# Calculated bulk modulus, effective electron mass and Young's modulus of crystals of space group Imm2

The following 8 crystals of space group Imm2 are listed with their bulk modulus, effective electron mass and Young's modulus, as calculated with PBE in the program GPAW.

\begin{tabular}{lrrr}
\hline
crystal & bulk modulus (GPa) & electron mass (mₑ) & Young's modulus (GPa) \\
\hline
Cd3TeSeS & 44.3 & 0.061 & 41 \\
B3P2N & 198.3 & 0.402 & 421 \\
Al3SbAs2 & 60.5 & 0.341 & 89 \\
Si2SnC3 & 181.4 & 0.293 & 337 \\
MgCd2Se2S & 48.2 & 0.133 & 44 \\
BeCd2Se2S & 55.6 & 0.134 & 61 \\
In2BAsP2 & 72.9 & 0.277 & 109 \\
AlGaInAs3 & 59.3 & 0.026 & 86 \\
\hline
\end{tabular}

- The effective electron mass ranges from 0.026 mₑ for AlGaInAs3 to 0.402 mₑ for B3P2N.
- Crystals with a larger effective electron mass tend to have a higher bulk modulus as well.
- MgCd2Se2S and AlGaInAs3 go against this tendency. The effective electron mass of MgCd2Se2S is larger (0.133 mₑ against 0.026 mₑ), while its bulk modulus is lower: 48.2 GPa against 59.3 GPa.
- A mean effective electron mass of 0.109 mₑ is found for the 3 crystals that contain sulfur, against 0.268 mₑ for all other entries.